Computed formation energy, product of resistivity and mean free path and density of states near the Fermi level for a set of crystals that contain phosphorus

We calculated the formation energy, product of resistivity and mean free path and density of states near the Fermi level of 9 crystals that contain phosphorus at the r2SCAN level with the unnamed plane-wave code. The values are listed in the table below.

\begin{tabular}{lrrr}
\hline
crystal & formation energy (eV/atom) & resistivity × mean free path (×10⁻¹⁶ Ω m²) & DOS within 0.2 eV of the Fermi level (states/eV per atom) \\
\hline
Sr2NiCuP2 (P-6m2) & -0.9547 & 26.817 & 0.361 \\
Ga3PN2 (P3m1) & -0.3457 & 86.061 & 0.057 \\
Ta2AsP (P-6m2) & -0.8272 & 56.352 & 0.149 \\
Rh2P (antifluorite) & -0.8457 & 9.689 & 0.299 \\
Al3PN2 (P3m1) & -0.9888 & 72.271 & 0.083 \\
TiP (NiAs type) & -1.2773 & 11.640 & 0.694 \\
TaNbP2 (P4/mmm) & -0.6001 & 5.883 & 0.676 \\
In3PN2 (P3m1) & -0.0186 & 79.374 & 0.099 \\
AlP2 (P6/mmm) & 0.5027 & 5.633 & 0.369 \\
\hline
\end{tabular}

The product of resistivity and mean free path ranges from 5.633 ×10⁻¹⁶ Ω m² for AlP2 to 86.061 ×10⁻¹⁶ Ω m² for Ga3PN2. As a rule, though not in every case, the density of states near the Fermi level is lower for crystals whose product of resistivity and mean free path is larger. TiP and AlP2 provide a counterexample. The product of resistivity and mean free path of TiP is larger (11.640 ×10⁻¹⁶ Ω m² against 5.633 ×10⁻¹⁶ Ω m²), but the density of states near the Fermi level of TiP is higher (0.694 states/eV per atom against 0.369 states/eV per atom). Averaged over the 3 crystals that contain nitrogen, the product of resistivity and mean free path is 79.235 ×10⁻¹⁶ Ω m². For the other crystals the average is 19.336 ×10⁻¹⁶ Ω m².